Calculated formation energy, band gap and mean nearest-neighbour distance of crystals with the cubic perovskite structure that contain fluorine

This table covers 6 crystals with the cubic perovskite structure that contain fluorine. For each crystal it gives the formation energy, band gap and mean nearest-neighbour distance. The values come from calculations with SCAN in VASP.

\begin{tabular}{lrrr}
\hline
crystal & formation energy (eV/atom) & band gap (eV) & mean nearest-neighbour distance (Å) \\
\hline
CsCaF3 & -3.77 & 8.0 & 2.44 \\
CsMgF3 & -3.49 & 8.0 & 2.26 \\
CsZnF3 & -2.75 & 4.5 & 2.28 \\
CsCdF3 & -2.72 & 4.0 & 2.42 \\
CsPbF3 & -2.72 & 3.0 & 2.59 \\
CsHgF3 & -2.17 & 1.0 & 2.48 \\
\hline
\end{tabular}

The formation energy ranges from −3.77 eV/atom for CsCaF3 to −2.17 eV/atom for CsHgF3. Crystals with a larger band gap mostly have a lower formation energy. The formation energy rises steadily in the series CsZnF3 −2.75 eV/atom, CsCdF3 −2.72 eV/atom, CsHgF3 −2.17 eV/atom. Here one element is replaced by heavier members of its group.